What follows is a set of 9 crystals that contain tellurium, with the mean nearest-neighbour distance and density of each worked out by calculation with SevenNet-l3i5+D3(BJ) in SevenNet 0.13.0.

```
crystal,structure,mean nearest-neighbour distance (Å),density (g/cm³)
ZnPbTe2,P-4m2,2.776,6.03
BiSbTe2S,R3m,2.957,6.99
BiSb5Te9,Cm,3.035,6.85
Bi2TeS2,R-3m,2.848,7.18
GaIn3Te2Se2,Cm,2.650,5.46
In2TeSe,Cm,2.715,5.60
Bi2Sb2Te5Se,P1,2.986,7.24
MoTe4Br,P-1,2.779,6.52
Bi2Sb2Te3Se3,C2/m,2.892,7.09
```

As a loose trend, the density is higher in those crystals whose mean nearest-neighbour distance is larger. One pair that breaks the pattern is BiSb5Te9 and Bi2TeS2. Although BiSb5Te9 has a larger mean nearest-neighbour distance (3.035 Å, compared with 2.848 Å for Bi2TeS2), its density is lower (6.85 g/cm³, compared with 7.18 g/cm³). Of all the crystals here, BiSb5Te9 has the largest mean nearest-neighbour distance, at 3.035 Å, and GaIn3Te2Se2 the smallest mean nearest-neighbour distance, at 2.650 Å.

Calculations of this kind cannot tell us whether all of these crystals can actually be made, and some of them exist only on paper.